**Crystals that contain titanium: density of states near the Fermi level and Fermi velocity**

The table below lists the density of states near the Fermi level and Fermi velocity of 13 crystals that contain titanium, as calculated with PBE in CP2K. All structures used here were previously relaxed with PBEsol. Unlike the other columns, the mean atomic mass is obtained from the formula alone and not from the calculations.

```
crystal	structure	DOS within 0.2 eV of the Fermi level (states/eV per atom)	mean Fermi velocity (×10⁵ m/s)	mean atomic mass (u)
TiNi	WC type	1.36	2.2	53
TiCu	P4/mmm	1.13	4.1	56
TiCu2W	P4/mmm	1.01	3.4	90
TiP2	P6/mmm	0.78	5.2	37
TiVSi2	R-3m	0.67	2.8	39
HfTiC	R3m	0.59	3.3	79
TiMoN2	R3m	0.55	2.4	43
Ti2SiC	R-3m	0.46	4.1	34
TiVC2	P4/mmm	0.42	4.4	31
Ti2NO	R-3m	0.41	5.3	31
HfTiN2	R3m	0.38	4.8	64
LiTiO2	P-3m1	0.35	4.4	22
Ti2CN	P4/mmm	0.31	6.1	30
```

In general, a higher density of states near the Fermi level goes together with a lower Fermi velocity in this set, although the relation is not strict. An exception is TiCu compared with TiMoN2: its density of states near the Fermi level is higher, 1.13 states/eV per atom against 0.55 states/eV per atom, yet its Fermi velocity, 4.1 ×10⁵ m/s, is higher than the 2.4 ×10⁵ m/s of TiMoN2. Averaged over the 4 crystals that contain nitrogen, the density of states near the Fermi level is 0.41 states/eV per atom. For the others it is 0.75 states/eV per atom.